Below are work function, surface energy and mean nearest-neighbour distance of 11 films with (100) faces, all computed with PBE using Quantum ESPRESSO.

| crystal | crystal structure | film | work function (eV) | surface energy (J/m²) | mean nearest-neighbour distance (Å) |
|---|---|---|---|---|---|
| NiPdGe(100) | P4/nmm | 7.3 Å | 4.57 | 1.5 | 2.414 |
| TaNiSi2(100) | Pmn2_1 | 4.1 Å | 4.37 | 1.2 | 2.357 |
| Bi2SeO2(100) | I4/mmm | 5.9 Å | 4.25 | 0.7 | 2.417 |
| Al3Ag(100) | C2/m | 14.3 Å | 4.07 | 0.7 | 2.794 |
| TaAl2Ni(100) | I-4m2 | 3.8 Å | 4.02 | 1.8 | 2.538 |
| WMo(100) | Cmmm | 9.5 Å | 4.02 | 3.6 | 2.661 |
| InCu3O2(100) | P2 | 13.7 Å | 3.98 | 0.4 | 1.923 |
| HfNb3N4(100) | Imm2 | 4.5 Å | 3.88 | 2.4 | 2.044 |
| PdSn2Pb2(100) | P2/c | 18.1 Å | 3.85 | 0.3 | 2.855 |
| Sr2CuBr2O2(100) | I4/mmm | 10.0 Å | 3.73 | 0.8 | 2.395 |
| Sc4AlN5(100) | C2/m | 4.5 Å | 3.50 | 3.4 | 1.970 |

In this set, the mean nearest-neighbour distance does not follow the surface energy in any clear way. Of all entries, WMo(100) has the highest surface energy, at 3.6 J/m², and PdSn2Pb2(100) the lowest, at 0.3 J/m². Averaged over the 3 crystals that contain oxygen, the surface energy is 0.6 J/m². For the rest it is 1.9 J/m².